## Crystals of space group Pm: density, formation energy and volume per atom

This table covers 10 crystals of space group Pm. The columns give density, formation energy and volume per atom, calculated with LDA in VASP. The mean atomic mass comes from the formula, not from the calculations.

| crystal | density (g/cm³) | formation energy (eV/atom) | volume per atom (Å³) | mean atomic mass (u) |
|---|---|---|---|---|
| RbKH4N2 | 2.6 | −0.5400 | 12.66 | 19.58 |
| ScAl2GaN4 | 4.1 | −1.4967 | 11.33 | 28.08 |
| YSc6AlN8 | 4.7 | −2.1173 | 11.04 | 31.11 |
| YSc6GaN8 | 5.0 | −1.9884 | 11.17 | 33.78 |
| YSc6InN8 | 5.3 | −1.9683 | 11.49 | 36.59 |
| Ta2VPO10 | 6.8 | −2.6908 | 10.56 | 43.13 |
| ZrHfTi2Si2Ge2 | 7.3 | −0.8236 | 16.03 | 70.86 |
| Al2In8SbAs3P6 | 4.9 | −0.2182 | 25.49 | 75.24 |
| Co5AgSn2 | 10.4 | 0.1297 | 12.83 | 79.99 |
| Pd2Pt2Si3Ge | 10.6 | −0.6541 | 14.87 | 94.99 |

The volume per atom is largest for Al2In8SbAs3P6 (25.49 Å³) and smallest for Ta2VPO10 (10.56 Å³). Where the volume per atom is larger, the formation energy is mostly higher too. ZrHfTi2Si2Ge2 does not follow this. Its volume per atom is larger than that of RbKH4N2, 16.03 Å³ against 12.66 Å³. Yet its formation energy is lower: −0.8236 eV/atom against −0.5400 eV/atom.